**Calculated band gap, surface energy, ionisation energy and electron affinity of films with (110) faces**

The band gap, surface energy, ionisation energy and electron affinity of 16 films with (110) faces were calculated with PBE in VASP 6.6.1 and are listed below.

| crystal | crystal structure | film | band gap (eV) | surface energy (J/m²) | ionisation energy (eV) | electron affinity (eV) |
|---|---|---|---|---|---|---|
| HgTe(110) | zinc blende | 11.8 Å | 0.3 | 0.118 | 4.92 | 4.58 |
| InP(110) | zinc blende | 6.3 Å | 0.7 | 0.622 | 5.22 | 4.49 |
| AgGaS2(110) | I-42d | 10.2 Å | 1.6 | 0.330 | 5.95 | 4.36 |
| SiSe2(110) | I-42d | 10.0 Å | 1.9 | 0.445 | 6.17 | 4.22 |
| ZrSiO4(110) | I4_1/amd | 4.7 Å | 3.9 | 1.106 | 7.77 | 3.88 |
| AlP(110) | zinc blende | 3.9 Å | 2.3 | 0.705 | 6.05 | 3.75 |
| ZnCl2(110) | I-42d | 6.2 Å | 3.9 | 0.207 | 7.64 | 3.75 |
| NaAlAsI(110) | Fmmm | 14.7 Å | 0.6 | 0.219 | 4.26 | 3.67 |
| SnS(110) | rock salt | 12.2 Å | 0.8 | 0.124 | 4.47 | 3.66 |
| ZnBeO2(110) | I-42d | 6.1 Å | 2.6 | 1.024 | 6.21 | 3.61 |
| MgZnTe2(110) | Pmc2_1 | 11.6 Å | 2.0 | 0.236 | 5.51 | 3.55 |
| MgZnO2(110) | P4/mmm | 4.3 Å | 1.2 | 0.714 | 4.66 | 3.48 |
| Pb2SeS(110) | P4/mmm | 6.1 Å | 1.5 | 0.112 | 4.45 | 2.98 |
| LiCuO(110) | I4/mmm | 6.0 Å | 1.7 | 0.313 | 4.01 | 2.30 |
| CsCl(110) | rock salt | 22.5 Å | 4.2 | 0.183 | 5.46 | 1.26 |
| LiBO2(110) | I-42d | 8.9 Å | 5.5 | 0.719 | 6.51 | 1.01 |

In most cases, the crystal with the larger band gap also has the higher ionisation energy. This does not hold for LiCuO(110) and HgTe(110). The band gap of LiCuO(110), 1.7 eV, exceeds the 0.3 eV of HgTe(110), but the ionisation energy of LiCuO(110) is lower: 4.01 eV against 4.92 eV. Likewise, CsCl(110) has a larger band gap than SiSe2(110) (4.2 eV compared with 1.9 eV), whereas its ionisation energy is lower (5.46 eV compared with 6.17 eV). The highest ionisation energy belongs to ZrSiO4(110), at 7.77 eV. The lowest belongs to LiCuO(110), at 4.01 eV.